Single layers compared by ionisation energy, electron affinity and band gap

The following table collects calculated ionisation energy, electron affinity and band gap for 9 single layers. We obtain them with HSE03 in VASP. Before these calculations, the crystal structures were relaxed with PBE.

| crystal | ionisation energy (eV) | electron affinity (eV) | band gap (eV) |
|---|---|---|---|
| CdO | 4.8 | 3.870 | 0.9 |
| Sb2Te3 | 5.2 | 4.161 | 1.0 |
| GaTe | 5.6 | 3.699 | 1.9 |
| HfSe2 | 6.0 | 4.851 | 1.1 |
| MoS2 | 6.3 | 4.264 | 2.0 |
| ZrTiPtS6 | 6.6 | 5.022 | 1.5 |
| Cr3CoS4Br4 | 6.8 | 5.611 | 1.2 |
| CrCl3 | 8.5 | 4.683 | 3.8 |
| HfO2 | 8.9 | 2.618 | 6.2 |

The lowest ionisation energy belongs to CdO (4.8 eV), the highest ionisation energy to HfO2 (8.9 eV). When we move to crystals whose ionisation energy is higher, the band gap mostly becomes larger too. Cr3CoS4Br4 runs against this tendency: its ionisation energy is higher than that of GaTe (6.8 eV against 5.6 eV), yet its band gap is smaller (1.2 eV against 1.9 eV).